**Table of mean nearest-neighbour distance and surface energy for films that contain tungsten**

Calculations with PBEsol in VASP 6.6.1 gave the mean nearest-neighbour distance and surface energy of 8 films that contain tungsten. The table shows the results.

```
crystal,crystal structure,film,mean nearest-neighbour distance (Å),surface energy (J/m²)
AlWN2(11-20),P3m1,7.4 Å,1.88,1.532
WMoSi4(100),Cmmm,6.8 Å,2.54,2.483
W2Mo(010),Fmmm,6.7 Å,2.66,3.481
TiWO4(100),I-4m2,7.8 Å,1.89,1.034
TaW2Mo(001),C2/c,6.8 Å,2.69,3.360
W3MoSi8(010),Cmmm,7.8 Å,2.54,2.723
WMo(001),P2_1/m,15.4 Å,2.63,3.708
RuWO4(100),Cmmm,6.8 Å,1.89,1.300
```

WMo(001) has the highest surface energy in the table, 3.708 J/m². TiWO4(100) has the lowest, 1.034 J/m². The mean nearest-neighbour distance tends to follow the surface energy. When the surface energy is higher, the mean nearest-neighbour distance is mostly larger.

WMo(001) and TaW2Mo(001) go against this trend. WMo(001) has the higher surface energy of the two, 3.708 J/m² against 3.360 J/m². Yet its mean nearest-neighbour distance is smaller: 2.63 Å against 2.69 Å. The mean surface energy is 3.151 J/m² for the 5 crystals that contain molybdenum. It is 1.289 J/m² for the remaining ones.